We calculate the maximum atomic spin moment and maximum gap near the Fermi level of 6 point defects in crystals that contain zinc with LAK, using VASP, and collect the results below. These calculations use structures previously relaxed with PBE.

| crystal | crystal structure | defect | max. spin moment of an atom (μB) | max. gap near the Fermi level (eV) |
|---|---|---|---|---|
| Ca4ZnO5 | I4/m | 8.33% Ga | 0.342 | 1.76 |
| MgZn2O3 | P3m1 | Zn vacancy (site 2 of 2), +0.75% biaxial strain in the (0001) plane, cell of 23 atoms | 0.429 | 1.86 |
| MgZnO2 | R-3m | Zn vacancy, −1.6% biaxial strain in the (0001) plane, cell of 27 atoms | 0.148 | 3.71 |
| Mg2Zn3CdO6 | P3m1 | N-doped, cell of 36 atoms | 0.539 | 0.96 |
| ZnAl6SnN8 | Pm | O-doped, cell of 32 atoms | 0.330 | 1.12 |
| MgZnW2O8 | P2 | Nb-doped, cell of 24 atoms | 0.138 | 3.36 |

In general, where the maximum atomic spin moment is larger, the maximum gap near the Fermi level is smaller. One exception is the Zn vacancy in MgZn2O3 compared with O-doped ZnAl6SnN8. Its maximum atomic spin moment is larger (0.429 μB against 0.330 μB), while its maximum gap near the Fermi level is larger (1.86 eV against 1.12 eV). The Zn vacancy in MgZnO2 tops the table in maximum gap near the Fermi level with 3.71 eV. N-doped Mg2Zn3CdO6 sits at the bottom with 0.96 eV.